### A table of density, band gap, effective electron mass and lattice parameter c for crystals of space group P321

The table lists the density, band gap, effective electron mass and lattice parameter c of 7 crystals of space group P321, all calculated with PBEsol in GPAW.

```
crystal,density (g/cm³),band gap (eV),electron mass (mₑ),c (Å)
Cs3Sb2Cl9,3.5,2.15,0.864,9.22
SnSiO4,3.0,2.26,0.499,9.58
SiGeO4,2.7,3.60,0.568,8.98
TiSiO4,2.0,3.61,2.113,9.28
HfGeO4,4.1,3.68,0.670,10.16
HfSiO4,3.7,4.57,0.665,9.88
SiCO4,2.5,5.74,0.644,8.05
```

The largest effective electron mass belongs to TiSiO4 (2.113 mₑ) and the smallest to SnSiO4 (0.499 mₑ). The effective electron mass does not follow the lattice parameter c in any clear way here. Although the lattice parameter c of Cs3Sb2Cl9 (9.22 Å) is close to that of TiSiO4 (9.28 Å), their effective electron masses differ clearly: 0.864 mₑ against 2.113 mₑ.